The band gap and formation energy given below for 8 crystals that contain gallium were obtained from PBE calculations performed with Quantum ESPRESSO. Unlike the other columns, the mean atomic mass is obtained from the formula alone and not from the calculations. The calculations say nothing about whether all of these crystals can be made. Some of them have so far been described only on paper.

| crystal | structure | band gap (eV) | mean atomic mass (u) | formation energy (eV/atom) |
|---|---|---|---|---|
| Al3Ga5O12 | P1 | 3.0 | 31 | −2.164 |
| Al5GaP6 | Pmm2 | 1.6 | 33 | −0.600 |
| Y2AlGaN4 | Pm | 1.2 | 41 | −1.086 |
| Ga2Cd3GeO8 | Cm | 0.4 | 48 | −1.345 |
| AlGa3SbAs3 | Cm | 0.0 | 73 | −0.309 |
| AlGa2SbAs2 | P3m1 | 0.0 | 73 | −0.290 |
| GaMo3 | Cmmm | 0.0 | 89 | 0.013 |
| GaBi | P4/mmm | 0.0 | 139 | 0.084 |

A mean band gap of 1.2 eV is found for the 5 crystals that contain aluminium, and a mean of 0.1 eV for all others. On the whole, the mean atomic mass tends to be lower where the band gap is larger.